Here are the calculated density, longitudinal speed of sound and volume per atom of 16 crystals of three elements. Method: PBEsol, run in the unnamed plane-wave code.

```
crystal	density (g/cm³)	longitudinal speed of sound (km/s)	volume per atom (Å³)
MgHg4Se5 (I-4m2)	7.2	3.1	28.3
K4Br3Cl (Im-3m)	3.0	3.3	29.4
MgNi2Te3 (P6_322)	7.2	4.0	20.1
BaTiS4 (C2/c)	3.2	4.0	26.7
SrCd2O3 (Immm)	6.8	4.8	14.7
Lu3YO6 (Pm)	9.3	4.9	12.7
NbWC (R3m)	12.3	5.6	13.0
ScIn3N4 (P3m1)	6.1	5.8	15.1
Ni2SiGe (Pmm2)	7.5	5.8	12.0
TiTaN (P3m1)	10.7	6.3	12.6
Al2NiCu (P4/mmm)	6.0	6.4	12.2
VCo2Si2 (I4/mmm)	6.2	7.1	12.0
TaSi2C3 (P3m1)	6.5	7.3	11.6
VWC2 (P-3m1)	11.0	7.6	9.8
VWN2 (P-3m1)	11.9	7.7	9.2
Ti4CN3 (Pm-3m)	5.4	10.4	9.4
```

Across the table, the longitudinal speed of sound ranges from 3.1 km/s for MgHg4Se5 to 10.4 km/s for Ti4CN3. A higher longitudinal speed of sound tends to go with a smaller volume per atom. ScIn3N4 and Lu3YO6 break the trend. With 5.8 km/s, the longitudinal speed of sound of ScIn3N4 is higher than the 4.9 km/s of Lu3YO6. The volume per atom of ScIn3N4 is larger, though: 15.1 Å³ against 12.7 Å³. The 4 crystals that contain carbon have a mean longitudinal speed of sound of 7.7 km/s. For the others, the mean is 5.3 km/s.